Computed effective electron mass and effective hole mass of selected crystals of three elements

For 7 crystals of three elements, the table lists effective electron mass and effective hole mass as calculated at the r2SCAN level in the unnamed plane-wave code. I took the structures from an earlier relaxation at the LDA level. The mean atomic mass needs no calculation. I derived it from the formula of each crystal.

| crystal | electron mass (mₑ) | hole mass (mₑ) | mean atomic mass (u) |
|---|---|---|---|
| Si3Ge3N8 (Imm2) | 0.359 | 0.757 | 29.6 |
| NbAsO4 (Cmmm) | 0.210 | 1.194 | 38.6 |
| NbSbO4 (Cmmm) | 0.250 | 0.830 | 46.4 |
| Zr3HfO8 (P-4m2) | 0.863 | 1.179 | 48.3 |
| ZrHfO4 (P-4m2) | 0.853 | 1.161 | 55.6 |
| Ta3NbO10 (Pm) | 0.737 | 4.870 | 56.8 |
| Hf5GeN8 (I-4) | 1.172 | 3.111 | 76.9 |

I find the largest value of effective hole mass for Ta3NbO10, 4.870 mₑ, and the smallest for Si3Ge3N8, 0.757 mₑ. On the whole, the effective hole mass rises with the mean atomic mass, though not for every pair. The tendency does not hold for ZrHfO4 and NbAsO4. Although ZrHfO4 has the higher mean atomic mass, 55.6 u compared with 38.6 u, its effective hole mass of 1.161 mₑ is smaller than the 1.194 mₑ of NbAsO4.